For 12 vanadium-doped crystals, the density of states near the Fermi level, maximum atomic spin moment and substitution energy were calculated with PBE+D3(BJ) using VASP 6.6.1, and the results are collected in the table below.

```
crystal    crystal structure                                                             defect  DOS within 0.4 eV of the Fermi level (states/eV per atom)  max. spin moment of an atom (μB)  substitution energy (eV)
TiSnSe4                P-3m1  V-doped, +1% biaxial strain in the (0001) plane, cell of 24 atoms                                                      0.354                              1.39                       1.7
HfTiSe4                P-3m1                                          V-doped, cell of 24 atoms                                                      0.318                              1.24                       1.6
LiTi3S6                P-3m1                                          V-doped, cell of 40 atoms                                                      0.368                              1.52                       1.5
ZrTiTe4                 P2/m                                          V-doped, cell of 24 atoms                                                      0.475                              1.56                       1.3
ZrMoS4                 P-6m2                                          V-doped, cell of 24 atoms                                                      0.248                              0.83                       1.2
ZrWS4                  P-6m2                                          V-doped, cell of 24 atoms                                                      0.248                              0.83                       1.2
ZrMoTeS3                P3m1                                          V-doped, cell of 24 atoms                                                      0.379                              1.55                       0.9
TaSe2               P6_3/mmc                                          V-doped, cell of 24 atoms                                                      0.599                              1.17                       0.4
TaMoTe2S2              P-6m2                                          V-doped, cell of 24 atoms                                                      0.520                              0.91                       0.1
TaReW2Se8               Pmm2                                          V-doped, cell of 24 atoms                                                      0.426                              0.14                      -0.4
PtSeS                  P-3m1                                          V-doped, cell of 24 atoms                                                      0.266                              1.53                      -0.5
WSnSe4                 P-6m2                                          V-doped, cell of 24 atoms                                                      0.316                              0.49                      -2.0
```

Within this set, knowing the density of states near the Fermi level of a crystal says little about its maximum atomic spin moment. For the 3 entries that contain tantalum, the mean density of states near the Fermi level comes to 0.515 states/eV per atom. For all other entries it is 0.330 states/eV per atom. The defects are neutral, and their energies are for atoms exchanged with the pure elements.